## Progress table: Fermi velocity and density of states near the Fermi level of crystals that contain indium

The table below lists the Fermi velocity and density of states near the Fermi level I have calculated so far for 15 crystals that contain indium, using PBEsol in FLEUR MaX-R8.1. The crystal structures used here had already been relaxed with PBE before I ran these calculations. I list the mean atomic mass for reference. It comes from the chemical formula, not from the calculations. Whether all of these crystals can actually be made is not shown by calculations like these, and some of them exist only on paper.

```
crystal            mean atomic mass (u)  mean Fermi velocity (×10⁵ m/s)  DOS within 0.2 eV of the Fermi level (states/eV per atom)
LiInPCl (P-6m2)                      47                             2.2                                                      0.889
MnInNi2 (Heusler)                    72                             4.6                                                      0.695
InP (rock salt)                      73                             7.3                                                      0.555
In2SbAs (R-3m)                      107                             7.9                                                      0.544
InSe (rock salt)                     97                             8.2                                                      0.514
InAgBi2 (Immm)                      160                             8.6                                                      0.491
In2NiAg (F-43m)                      99                             6.8                                                      0.391
TaInS2 (P-6m2)                       90                             4.9                                                      0.374
InCuO2 (P4mm)                        53                             5.0                                                      0.356
InAuS2 (C2/m)                        94                             5.3                                                      0.298
InAuPdPt (Pmm2)                     153                             8.3                                                      0.288
Li2LuIn (Heusler)                    76                             4.0                                                      0.224
LiIn (Fd-3m)                         61                             6.3                                                      0.213
InBiN2 (P4/mmm)                      88                             6.9                                                      0.204
GaInSbP (R3m)                        84                             3.7                                                      0.157
```

I see a general tendency for a higher Fermi velocity to go with a higher mean atomic mass. I note an exception in InP compared with TaInS2: its Fermi velocity is higher (7.3 ×10⁵ m/s versus 4.9 ×10⁵ m/s), while its mean atomic mass is lower (73 u versus 90 u). I also found InCuO2 and GaInSbP to go against the trend. The Fermi velocity of InCuO2 is higher, at 5.0 ×10⁵ m/s compared with 3.7 ×10⁵ m/s for GaInSbP, but its mean atomic mass is lower, at 53 u against 84 u. Among the crystals that contain lithium, 3 in all, the Fermi velocity averages 4.2 ×10⁵ m/s, against 6.5 ×10⁵ m/s for the others.